Computed density of states near the Fermi level and mean nearest-neighbour distance of crystals that contain indium

Calculated values (PBE, the unnamed code) of the density of states near the Fermi level and mean nearest-neighbour distance are listed for 9 crystals that contain indium.

| crystal | structure | DOS within 0.2 eV of the Fermi level (states/eV per atom) | mean nearest-neighbour distance (Å) |
|---|---|---|---|
| LaInRh | P-62m | 0.79 | 2.94 |
| LaInBi | I4_1md | 0.54 | 3.14 |
| MgIn5 | P-62m | 0.50 | 3.32 |
| LaInSb | I4_1md | 0.44 | 3.06 |
| LaInAs | I4_1md | 0.40 | 2.93 |
| In2Pt | I4/mcm | 0.38 | 2.86 |
| InPd2Sb | Pmma | 0.36 | 2.74 |
| In3Ag5 | P-3m1 | 0.35 | 2.97 |
| In2GeTe2S2 | Imm2 | 0.23 | 2.64 |

In most cases, the crystal with the higher density of states near the Fermi level also has the larger mean nearest-neighbour distance. Counterexample: LaInRh and MgIn5. Density of states near the Fermi level: 0.79 states/eV per atom and 0.50 states/eV per atom. Mean nearest-neighbour distance: 2.94 Å and 3.32 Å. So LaInRh has the higher density of states near the Fermi level and yet the smaller mean nearest-neighbour distance. Another exception follows from the values. Density of states near the Fermi level: LaInAs 0.40 states/eV per atom, In3Ag5 0.35 states/eV per atom. Mean nearest-neighbour distance: LaInAs 2.93 Å, In3Ag5 2.97 Å. Thus LaInAs has the higher density of states near the Fermi level of the two, while its mean nearest-neighbour distance is smaller. Of all entries, LaInRh has the highest density of states near the Fermi level and In2GeTe2S2 the lowest: 0.79 states/eV per atom and 0.23 states/eV per atom.